### Table of band gap and effective hole mass: crystals that contain scandium

This table holds calculated band gap and effective hole mass for 6 crystals that contain scandium. The method is LAK, and the program is VASP 6.6.1. The structures used here were relaxed with r2SCAN in advance.

| crystal | structure | band gap (eV) | hole mass (mₑ) |
|---|---|---|---|
| ScAlMgO4 | R3m | 5.22 | 2.141 |
| Sc4InN5 | I4/m | 1.51 | 0.474 |
| ScAlN2 | Cm | 3.31 | 1.283 |
| Sc2Al3B3N8 | Pm | 2.78 | 1.377 |
| ScAlO3 | Cm | 3.74 | 1.702 |
| ScAlCdTe4 | I-4 | 1.61 | 1.118 |

The largest band gap belongs to ScAlMgO4 (5.22 eV), the smallest to Sc4InN5 (1.51 eV). As band gap rises, effective hole mass mostly rises too. ScAlN2 and Sc2Al3B3N8 break the pattern. The band gap of ScAlN2 is larger (3.31 eV against 2.78 eV), but its effective hole mass is smaller (1.283 mₑ against 1.377 mₑ).

Some of these crystals exist only on paper, and calculations like these do not show which can be made.